### The densities of states near the Fermi level of crystals that contain niobium from calculations

We use FLEUR with LDA (VWN) to calculate the densities of states near the Fermi level of 6 crystals that contain niobium. The table shows the results. The crystal structures come from an earlier relaxation with r2SCAN+D3(BJ). We obtain the mean atomic mass from the formula, not from the calculations.

| crystal | DOS within 0.2 eV of the Fermi level (states/eV per atom) | mean atomic mass (u) |
|---|---|---|
| NbS2 (R3m) | 0.940 | 52.3 |
| NbTlTe2Se2 (P-6m2) | 1.134 | 118.4 |
| TaNbSeS3 (P3m1) | 0.862 | 74.8 |
| TiNbSe (P4/nmm) | 0.630 | 73.2 |
| NbSe2 (P6_3/mmc) | 0.938 | 83.6 |
| YNbTe2Se2 (P-6m2) | 0.981 | 99.2 |

The highest density of states near the Fermi level we find is that of NbTlTe2Se2, 1.134 states/eV per atom, and the lowest density of states near the Fermi level is that of TiNbSe, 0.630 states/eV per atom. Crystals with a higher density of states near the Fermi level tend to have a higher mean atomic mass as well.

NbS2 does not follow this trend. Its density of states near the Fermi level is higher than that of TaNbSeS3 (0.940 states/eV per atom against 0.862 states/eV per atom), but its mean atomic mass is lower (52.3 u against 74.8 u). NbS2 and NbSe2 have nearly the same density of states near the Fermi level (0.940 states/eV per atom and 0.938 states/eV per atom), but their mean atomic masses differ clearly (52.3 u and 83.6 u).

Some of these crystals exist only on paper, and calculations like these do not reveal whether all of them can be made.